**Crystals that contain tin and their calculated effective electron mass, effective hole mass and minimum direct gap**

The table gives the effective electron mass, effective hole mass and minimum direct gap calculated for 7 crystals that contain tin. The calculations were performed with VASP at the rev-vdW-DF2 level. The mean atomic mass is included for reference and is derived from the chemical formula rather than from the calculations.

| crystal | structure | electron mass (mₑ) | hole mass (mₑ) | minimum direct gap (eV) | mean atomic mass (u) |
|---|---|---|---|---|---|
| ZrSnSe3S | P3m1 | 0.4 | 0.908 | 0.851 | 79.8 |
| TaSn2SbO6 | Amm2 | 0.4 | 0.661 | 1.313 | 63.6 |
| Sc2SnTe4 | R-3m | 1.0 | 0.370 | 0.696 | 102.7 |
| SiSnC2 | P-6m2 | 0.3 | 0.593 | 0.687 | 42.7 |
| ZrPtSnSe6 | R3 | 1.2 | 0.400 | 0.773 | 97.6 |
| SnS2 | P6_3mc | 0.4 | 1.061 | 1.328 | 60.9 |
| GeSnS3 | P2_1/c | 0.8 | 0.779 | 1.535 | 57.5 |

In most cases, the mean atomic mass is higher where the effective electron mass is larger. This tendency does not hold for GeSnS3 and ZrSnSe3S. Although GeSnS3 has the larger effective electron mass of the two (0.8 mₑ against 0.4 mₑ), its mean atomic mass, 57.5 u, is lower than that of ZrSnSe3S, 79.8 u. The effective electron mass ranges from 0.3 mₑ for SiSnC2 to 1.2 mₑ for ZrPtSnSe6.